For 10 crystals that contain silver I calculated densities with PBE. The runs were done in SIESTA, and the results are in the table. The average atomic mass column is taken from the chemical formula, not computed.

```json
[
  {"crystal": "La2AgAu4Sn", "structure": "R-3m", "density (g/cm³)": 11.7, "mean atomic mass (u)": 161.5},
  {"crystal": "LiAg2", "structure": "cubic Laves", "density (g/cm³)": 6.1, "mean atomic mass (u)": 74.2},
  {"crystal": "Zn4Ag2AuPt", "structure": "Pmmm", "density (g/cm³)": 11.5, "mean atomic mass (u)": 108.7},
  {"crystal": "LuAg2", "structure": "I4/mmm", "density (g/cm³)": 10.6, "mean atomic mass (u)": 130.2},
  {"crystal": "AgPd2Sn", "structure": "Heusler", "density (g/cm³)": 10.5, "mean atomic mass (u)": 109.9},
  {"crystal": "Mg4Ni3Ag", "structure": "Cmmm", "density (g/cm³)": 5.2, "mean atomic mass (u)": 47.6},
  {"crystal": "AgIrW2", "structure": "Pmm2", "density (g/cm³)": 17.7, "mean atomic mass (u)": 166.9},
  {"crystal": "InAg3", "structure": "Cu3Au type", "density (g/cm³)": 9.5, "mean atomic mass (u)": 109.6},
  {"crystal": "AgW", "structure": "CsCl type", "density (g/cm³)": 14.5, "mean atomic mass (u)": 145.9},
  {"crystal": "Al2CuAg", "structure": "P4/mmm", "density (g/cm³)": 6.1, "mean atomic mass (u)": 56.3}
]
```

The density of AgIrW2 is the highest in the set (17.7 g/cm³), and that of Mg4Ni3Ag is the lowest (5.2 g/cm³). As a rule, mean atomic mass and density go up together here: a higher mean atomic mass mostly comes with a higher density. AgPd2Sn and Zn4Ag2AuPt do not fit the tendency. The mean atomic mass of AgPd2Sn is higher (109.9 u against 108.7 u), while its density is lower (10.5 g/cm³ against 11.5 g/cm³). Although the atoms of AgPd2Sn are heavier than those of Zn4Ag2AuPt, they occupy more space (17.3 Å³ per atom against 15.7 Å³). Since density is mean atomic mass divided by volume per atom, the larger volume gives AgPd2Sn the lower density.